# Table of effective electron mass, band gap and density for crystals that contain sulfur

Using the unnamed code with HISS, the effective electron mass, band gap and density were computed for 9 crystals that contain sulfur. The table below summarises the results.

```
crystal              electron mass (mₑ)  band gap (eV)  density (g/cm³)
MgS (wurtzite)                     0.28            5.1            2.079
MgZnS2 (P3m1)                      0.23            4.2            3.034
ZnS (wurtzite)                     0.21            4.0            4.128
Al2Cu2SeS3 (C2)                    0.32            3.5            3.835
Al2Au2SeS3 (C2)                    0.29            2.9            6.015
Cu2HgSiSe2S2 (Fmm2)                0.19            1.9            5.746
Ga2CuAgTe2SeS (P1)                 0.15            1.8            5.604
MgHg4S5 (I-4m2)                    0.13            1.4            6.611
Ag2HgSnTe3S (Cc)                   0.09            0.7            6.335
```

Crystals with a larger band gap tended to have a lower density. Compared with Ga2CuAgTe2SeS, Al2Au2SeS3 had a larger band gap, 2.9 eV against 1.8 eV, and yet a higher density, 6.015 g/cm³ against 5.604 g/cm³, contrary to the tendency. The calculations said nothing about whether all of these crystals could be made. Several of them had only been proposed on paper.